## Comparing shear modulus and formation energy across crystals with the fluorite structure

The shear modulus and formation energy shown below were not measured but calculated, with r2SCAN in the unnamed plane-wave code, for 12 crystals with the fluorite structure.

| crystal | shear modulus (GPa) | formation energy (eV/atom) |
|---|---|---|
| ZrO2 | 115.68 | -3.6912 |
| NiGe2 | 36.05 | -0.1132 |
| LiGa2 | 6.81 | 0.0147 |
| LaH2 | 36.92 | -0.7389 |
| PtSn2 | 27.83 | -0.4405 |
| ZnIn2 | 15.15 | -0.0060 |
| TiO2 | 96.70 | -3.0481 |
| CdF2 | 34.66 | -2.4945 |
| IrSn2 | 36.76 | -0.2973 |
| VO2 | 98.42 | -2.2999 |
| NiSi2 | 59.72 | -0.3515 |
| SnO2 | 68.22 | -1.5895 |

Reading down the column, we find that the shear modulus is highest for ZrO2, at 115.68 GPa, and lowest for LiGa2, at 6.81 GPa. In most cases, the crystal with the higher formation energy of a pair is also the one whose shear modulus is lower, so one property tends to fall as the other rises. Not every pair follows the trend, however. NiSi2 has a higher formation energy than CdF2, with -0.3515 eV/atom compared with -2.4945 eV/atom, but its shear modulus of 59.72 GPa is higher than the 34.66 GPa of CdF2. Among the crystals listed, 4 contain oxygen. Their shear modulus averages 94.75 GPa, compared with 31.74 GPa for the others.